### A table of density, lattice parameter c and mean nearest-neighbour distance for crystals of space group Pmmm that contain oxygen

Below are calculated values of the density, lattice parameter c and mean nearest-neighbour distance for 6 crystals of space group Pmmm that contain oxygen, obtained with LDA in SIESTA.

```
crystal    density (g/cm³)   c (Å)  mean nearest-neighbour distance (Å)
Ta2NbWO8              9.44  6.9501                                 1.99
NbVIr2O8              8.70  6.4254                                 1.94
HfSiGe2O8             6.83  6.3872                                 1.86
SiGe2SnO8             6.01  6.3404                                 1.86
Mg3ZnO4               4.56  5.9192                                 2.09
CaCuSO                4.08  4.3576                                 2.21
```

Ta2NbWO8 stands out with the largest lattice parameter c, 6.9501 Å, whereas the smallest value, 4.3576 Å, is found for CaCuSO. In this table the order by density matches the order by lattice parameter c exactly. NbVIr2O8 and SiGe2SnO8 differ little in lattice parameter c, at 6.4254 Å and 6.3404 Å, but clearly in density, at 8.70 g/cm³ and 6.01 g/cm³.